For 12 crystals that contain arsenic I computed the longitudinal speed of sound, formation energy, volume per atom and shear modulus with r2SCAN in VASP. The table gives the results.

| crystal | longitudinal speed of sound (km/s) | formation energy (eV/atom) | volume per atom (Å³) | shear modulus (GPa) |
|---|---|---|---|---|
| RbMg4As2P (P4/mmm) | 4.29 | -0.8065 | 25.36 | 18.0 |
| Al6Sb5As (P-62m) | 4.33 | -0.0234 | 22.51 | 21.5 |
| Mg2SiGeAs4 (I-4) | 5.18 | -0.3958 | 24.00 | 31.0 |
| In2AsP (R3m) | 4.53 | -0.3755 | 27.09 | 31.7 |
| Al3SbAs2 (Cmcm) | 5.02 | -0.1813 | 19.86 | 32.4 |
| In4AsP3 (Pm) | 4.70 | -0.3659 | 26.39 | 32.8 |
| Ga2CdSnAs4 (I-42m) | 4.46 | -0.3064 | 25.47 | 34.3 |
| AlIn2AsP2 (I-4m2) | 5.23 | -0.4741 | 24.64 | 36.6 |
| Ga2CdGeAs4 (I-42m) | 4.68 | -0.2939 | 24.01 | 38.6 |
| Ga4SbAs3 (P6_3mc) | 4.81 | -0.3650 | 24.23 | 42.8 |
| Al2BAsP2 (I-4m2) | 7.67 | -0.3511 | 18.08 | 61.3 |
| B2SbAs (P-4m2) | 6.80 | 0.1754 | 15.88 | 108.3 |

The shear modulus and the longitudinal speed of sound tend to go together: a higher shear modulus mostly comes with a higher longitudinal speed of sound. An exception to this tendency: Ga2CdSnAs4 has a shear modulus of 34.3 GPa, above the 31.0 GPa of Mg2SiGeAs4, but its longitudinal speed of sound (4.46 km/s) is lower than that of Mg2SiGeAs4 (5.18 km/s). I find a further exception in Al3SbAs2 and Ga2CdGeAs4. For Al3SbAs2 I get a shear modulus of 32.4 GPa and a longitudinal speed of sound of 5.02 km/s, whereas Ga2CdGeAs4, with the higher shear modulus of 38.6 GPa, has a longitudinal speed of sound of 4.68 km/s, which is lower. B2SbAs has the highest shear modulus in the table (108.3 GPa), and RbMg4As2P has the lowest shear modulus (18.0 GPa).